## A table of maximum zone-centre phonon frequency without LO shift, band gap and formation energy for crystals of space group I-4 that contain sulfur

Using the unnamed code with PBEsol, the maximum zone-centre phonon frequency without LO shift, band gap and formation energy of 9 crystals of space group I-4 that contain sulfur were calculated, and they are listed in the following table. With PBEsol, calculated band gaps usually fall below the measured values.

```
crystal     max. phonon at Γ, no LO shift (cm⁻¹)  band gap (eV)  formation energy (eV/atom)
Li2BeSnS4                                  530.4           2.49                     −0.9790
AlGaS5                                     466.2           2.03                     −0.5319
AlCu2BS4                                   618.5           1.80                     −0.6259
LiCdAgSiS4                                 512.1           1.71                     −0.7361
BeAg2GeS4                                  525.9           1.34                     −0.4619
CuAg2PS4                                   467.0           1.06                     −0.2406
Cd4HgS5                                    289.0           0.68                     −0.5535
NbSbS4                                     397.6           0.53                     −0.3897
Cu2GePbS4                                  343.3           0.45                     −0.2985
```

Among these crystals, the band gap is largest for Li2BeSnS4 (2.49 eV) and smallest for Cu2GePbS4 (0.45 eV). The band gap and the maximum zone-centre phonon frequency without LO shift tend to rise together: a larger band gap usually goes with a higher maximum zone-centre phonon frequency without LO shift. An exception is AlGaS5, whose band gap of 2.03 eV is larger than that of BeAg2GeS4 (1.34 eV), while its maximum zone-centre phonon frequency without LO shift, 466.2 cm⁻¹, is lower than that of BeAg2GeS4, 525.9 cm⁻¹.